**A table of net spin moments per atom for crystals that contain strontium**

Using r2SCAN in VASP 6.6.1, we obtained the net spin moments per atom of 8 crystals that contain strontium. The table shows them. We used structures relaxed with PBE+U. The mean atomic mass is not a calculated result. It follows from the formula.

| crystal | net moment per atom (μB) | mean atomic mass (u) |
|---|---|---|
| Sr5Fe2MoO10 (I4/mmm) | 0.569 | 44.8 |
| Sr4HfCr3O12 (Cmmm) | 0.095 | 43.8 |
| Sr4Cr2O7 (Cmce) | 0.000 | 43.6 |
| Sr8V4O17 (Imm2) | 0.069 | 40.6 |
| Sr2Fe2Ni5F18 (P-1) | 0.222 | 34.2 |
| SrVFeF7 (C2) | 0.000 | 32.7 |
| Sr2CoB2O6 (P2_1/c) | 0.000 | 32.0 |
| SrAl2Fe2O6 (I4cm) | 0.000 | 31.8 |

A trend links the two properties. When the net spin moment per atom is larger, the mean atomic mass is usually higher as well. Sr2Fe2Ni5F18 and Sr4Cr2O7 go against this trend. The net spin moment per atom of Sr2Fe2Ni5F18 is larger (0.222 μB against 0.000 μB). Yet its mean atomic mass is lower: 34.2 u against 43.6 u.